## Calculated minimum direct gaps of crystals of space group Pnma

For 12 crystals of space group Pnma, the minimum direct gaps listed here come from calculations with PBE0@PBE, carried out in GPAW. All values refer to crystal structures that were relaxed beforehand with PBEsol. The mean atomic mass shown alongside follows from the formula alone and is not a calculated result.

| crystal | mean atomic mass (u) | minimum direct gap (eV) |
|---|---|---|
| LaLuO3 | 72.38 | 8.28 |
| BaCl2 | 69.41 | 7.10 |
| Sr2Si | 67.78 | 1.40 |
| Rb2S | 67.67 | 3.84 |
| BaZrS3 | 64.95 | 2.67 |
| SrSnS3 | 60.50 | 2.45 |
| BaH2 | 46.45 | 5.12 |
| CsSO2F | 43.19 | 7.10 |
| SrH2 | 29.88 | 5.67 |
| NaMgF3 | 20.86 | 10.03 |
| LiMgN | 15.08 | 4.13 |
| CaH2 | 14.03 | 5.74 |

At one end of the range stands NaMgF3, whose minimum direct gap of 10.03 eV is the largest here. At the other end is Sr2Si, with 1.40 eV. No consistent relation between the minimum direct gap and the mean atomic mass emerges from these values. When only one element changes, down a group of the periodic table, the minimum direct gap drops each time: CaH2 5.74 eV, SrH2 5.67 eV, BaH2 5.12 eV. Taken as a group, the 3 crystals that contain strontium reach an average minimum direct gap of 3.17 eV, whereas the rest average 6.00 eV.